The following table holds calculated values. It gives the distance to the site's neighbours, change in volume per atom and maximum gap near the Fermi level for 6 point defects in crystals that contain oxygen. The calculations used CAM-B3LYP in the unnamed plane-wave code.

\begin{tabular}{lrrrrr}
\hline
crystal & crystal structure & defect & mean distance to neighbours (Å) & change in volume (\%) & max. gap near the Fermi level (eV) \\
\hline
Bi2SeO2 & I4/mmm & 10\% In & 2.3049 & -0.53 & 3.9 \\
GeO2 & P4\_12\_12 & Ni-doped, cell of 24 atoms & 1.7641 & -0.12 & 4.8 \\
KNbO3 & P4mm & S-doped, cell of 40 atoms & 2.3374 & 4.08 & 4.9 \\
Ta2O5 & Cmmm & Cr-doped, cell of 28 atoms & 1.8737 & -1.54 & 5.7 \\
Nb2O5 & C2/c & Au-doped, cell of 42 atoms & 1.9742 & -0.86 & 6.0 \\
HfO2 & P4\_2/nmc & 12.5\% W & 2.0121 & -1.59 & 6.1 \\
\hline
\end{tabular}

The largest change in volume per atom belongs to S-doped KNbO3. The smallest change in volume per atom belongs to HfO2 with 12.5% W. Crystals with a larger maximum gap near the Fermi level mostly have a smaller change in volume per atom. S-doped KNbO3 and Bi2SeO2 with 10% In form an exception. S-doped KNbO3 has the larger maximum gap near the Fermi level of the two, with 4.9 eV against 3.9 eV. Its change in volume per atom, however, is larger, with 4.08 % against -0.53 %.